The table lists the elastic constant C12, lattice parameter a and longitudinal speed of sound of 13 crystals with the half-Heusler structure that contain silicon. All values were calculated with PET-OMAD-S in UPET 0.3.1.

| crystal | C12 (GPa) | a (Å) | longitudinal speed of sound (km/s) |
|---|---|---|---|
| TiPtSi | 147 | 5.84 | 5.47 |
| RuMoSi | 186 | 5.75 | 6.43 |
| LiGaSi | 38 | 5.85 | 5.79 |
| ZrPdSi | 111 | 6.03 | 5.54 |
| LiAlSi | 37 | 5.90 | 8.19 |
| NbRhSi | 137 | 5.84 | 6.30 |
| ScAuSi | 103 | 6.12 | 4.82 |
| PdPtSi | 173 | 5.66 | 4.55 |
| HfPtSi | 124 | 6.04 | 4.41 |
| LiInSi | 32 | 6.21 | 4.78 |
| ZrPtSi | 122 | 6.07 | 5.00 |
| NbRuSi | 167 | 5.85 | 5.68 |
| PtIrSi | 143 | 5.61 | 4.80 |

Sorting by longitudinal speed of sound gives no clear order in the lattice parameter a. LiAlSi has the highest longitudinal speed of sound in the table, 8.19 km/s. HfPtSi has the lowest longitudinal speed of sound, 4.41 km/s.